For 9 films with (010) faces that contain sulfur, the table reports the electron affinity, minimum direct gap and ionisation energy. These are calculated values: VASP was used with r2SCAN+rVV10 throughout. Structural relaxation was done beforehand with PBEsol, and the values here were calculated on those structures.

```
crystal,crystal structure,film,electron affinity (eV),minimum direct gap (eV),ionisation energy (eV)
BaSnS2(010),–,"12 Å, Ba at the surface",1.78,2.2,3.886
BaSrSn2S4(010),–,"12 Å, Sr at the surface",2.15,2.1,4.195
BaCaSn2S4(010),–,"12 Å, Ca at the surface",2.43,2.1,4.520
BaSn2PbS4(010),–,"12 Å, Pb at the surface",3.05,2.1,5.112
Sc2S3(010),C2/m,10.9 Å,4.07,1.8,5.807
Ge3TeSeS(010),Cm,7.9 Å,4.07,1.0,4.971
GaAgSeS(010),Cc,12.3 Å,4.27,1.7,5.978
Cu2SnS3(010),Cc,17.2 Å,4.90,0.2,5.098
V2SO4(010),–,"12 Å, S at the surface",5.67,1.5,6.961
```

The electron affinity and the ionisation energy tend to go together in this table: a larger electron affinity usually comes with a higher ionisation energy. Cu2SnS3(010) and Sc2S3(010) go against this tendency. The electron affinity of Cu2SnS3(010) (4.90 eV) is larger than that of Sc2S3(010) (4.07 eV), yet its ionisation energy (5.098 eV) is lower than the ionisation energy of Sc2S3(010) (5.807 eV).

The highest ionisation energy in the table belongs to V2SO4(010), at 6.961 eV. The lowest belongs to BaSnS2(010), at 3.886 eV. The 5 crystals that contain tin have a mean ionisation energy of 4.562 eV, and the others one of 5.929 eV.